# Volume per atom, longitudinal speed of sound and Young's modulus of crystals that contain platinum

The volume per atom, longitudinal speed of sound and Young's modulus tabulated here were calculated for 15 crystals that contain platinum. The calculations used PBEsol and were run in Quantum ESPRESSO.

| crystal | volume per atom (Å³) | longitudinal speed of sound (km/s) | Young's modulus (GPa) |
|---|---|---|---|
| HfPt (Cmcm) | 18.219 | 4.041 | 168 |
| TiPt3 (Cu3Au type) | 14.776 | 4.963 | 328 |
| CsRbPtI6 (F-43m) | 38.977 | 1.907 | 16 |
| TaTlPt (half-Heusler) | 20.294 | 3.962 | 156 |
| ZrPt (Cmcm) | 18.637 | 4.522 | 159 |
| ZrPt3 (Cu3Au type) | 15.909 | 4.840 | 312 |
| AgPtMo6 (Pm-3) | 15.305 | 5.649 | 229 |
| PtRh3 (Cu3Au type) | 13.878 | 5.785 | 398 |
| BaPt2 (cubic Laves) | 20.574 | 3.685 | 132 |
| Al2Pt (antifluorite) | 17.050 | 4.918 | 113 |
| Au3Pt (Cu3Au type) | 16.410 | 3.459 | 76 |
| Ti2Pt2SiGe (P-4m2) | 16.901 | 5.273 | 184 |
| NaPt2 (cubic Laves) | 17.378 | 4.335 | 198 |
| CuPtMo6 (Pm-3) | 14.761 | 6.025 | 298 |
| LiAl2Pt (Heusler) | 13.727 | 5.391 | 175 |

The Young's modulus and the longitudinal speed of sound broadly rise together: entries whose Young's modulus is higher mostly have a longitudinal speed of sound that is higher too. One departure from the trend involves HfPt and Al2Pt. The Young's modulus is 168 GPa for HfPt and 113 GPa for Al2Pt, whereas the longitudinal speed of sound is 4.041 km/s and 4.918 km/s respectively, so the longitudinal speed of sound of HfPt is lower despite its higher Young's modulus. Another exception is found in ZrPt3 and LiAl2Pt. Although ZrPt3 has the higher Young's modulus, at 312 GPa compared with 175 GPa, its longitudinal speed of sound is lower, being 4.840 km/s against 5.391 km/s for LiAl2Pt. Of the crystals listed, PtRh3 has the highest Young's modulus, at 398 GPa, and CsRbPtI6 the lowest Young's modulus, at 16 GPa.